The table lists the basal-plane product of resistivity and mean free path, density and c-axis Drude plasma energy of 8 crystals that contain gold, calculated with PBEsol in the unnamed plane-wave code.

| crystal | structure | basal-plane product of resistivity and mean free path (×10⁻¹⁶ Ω m²) | density (g/cm³) | c-axis Drude plasma energy (eV) |
|---|---|---|---|---|
| NiAuSn4 | P4/mmm | 10.6 | 9.063 | 6.60 |
| AuPdSn4 | P4/mmm | 11.0 | 9.165 | 6.87 |
| LiAu | NiAs type | 30.0 | 9.377 | 8.43 |
| In2CuAu | P-3m1 | 8.4 | 10.159 | 7.66 |
| In2Cu2Au | P3m1 | 10.7 | 10.509 | 5.72 |
| InAuPd2Sn2 | P-3m1 | 10.1 | 10.888 | 6.53 |
| AlCuAu2 | I-4m2 | 10.7 | 13.482 | 5.40 |
| NbAu2 | I4/mmm | 12.7 | 15.794 | 3.84 |

The highest density in the table belongs to NbAu2, at 15.794 g/cm³, and the lowest to NiAuSn4, at 9.063 g/cm³. Where the density is higher, the c-axis Drude plasma energy is usually lower. Compare LiAu with NiAuSn4: the density is 9.377 g/cm³ against 9.063 g/cm³, while the c-axis Drude plasma energy is 8.43 eV against 6.60 eV, so LiAu has the higher c-axis Drude plasma energy despite the higher density. Averaged over the 3 crystals that contain tin, the density is 9.705 g/cm³, against 11.864 g/cm³ for the rest.